For 13 films with (11-20) faces that contain carbon, the density of states near the Fermi level and work function listed here come from calculations with LDA, carried out in SIESTA 5.4.2. These calculations started from structures already relaxed with PBE.

| crystal | crystal structure | film | DOS within 0.2 eV of the Fermi level (states/eV per atom) | work function (eV) |
|---|---|---|---|---|
| Si3C(11-20) | R3m | 5.1 Å | 0.38 | 5.09 |
| WSiC2(11-20) | P6_3mc | 7.8 Å | 0.30 | 4.80 |
| Si2Ge5C3(11-20) | R3m | 5.2 Å | 0.30 | 4.79 |
| Si2GeC(11-20) | P3m1 | 3.5 Å | 0.11 | 4.62 |
| TaSiC2(11-20) | P3m1 | 6.4 Å | 0.29 | 4.20 |
| Nb2CO(11-20) | P-6m2 | 9.0 Å | 0.65 | 3.96 |
| NbSiC2(11-20) | P6_3mc | 8.0 Å | 0.43 | 3.89 |
| Zr3NbC4(11-20) | R-3m | 4.9 Å | 0.47 | 3.56 |
| TiWC(11-20) | P3m1 | 4.5 Å | 0.80 | 3.47 |
| TiNbAlC(11-20) | P-6m2 | 7.7 Å | 0.59 | 3.37 |
| ZrHfC2(11-20) | R-3m | 9.9 Å | 0.34 | 3.34 |
| TaNbC(11-20) | P3m1 | 6.3 Å | 0.92 | 3.34 |
| Nb2C(11-20) | CdI2 type | 6.3 Å | 0.86 | 3.21 |

The work function and the density of states near the Fermi level tend to pull in opposite directions: where the work function is larger, the density of states near the Fermi level is usually lower. Nb2CO(11-20) and ZrHfC2(11-20) go against the tendency: Nb2CO(11-20) has the larger work function of the two (3.96 eV against 3.34 eV), while its density of states near the Fermi level is higher (0.65 states/eV per atom against 0.34 states/eV per atom).

A second exception involves Si3C(11-20) and TaSiC2(11-20): Si3C(11-20) has the larger work function, 5.09 eV against 4.20 eV, yet its density of states near the Fermi level is higher, at 0.38 states/eV per atom compared with 0.29 states/eV per atom for TaSiC2(11-20). Among the 6 entries that contain silicon, the mean density of states near the Fermi level is 0.30 states/eV per atom, while for the others it is 0.66 states/eV per atom.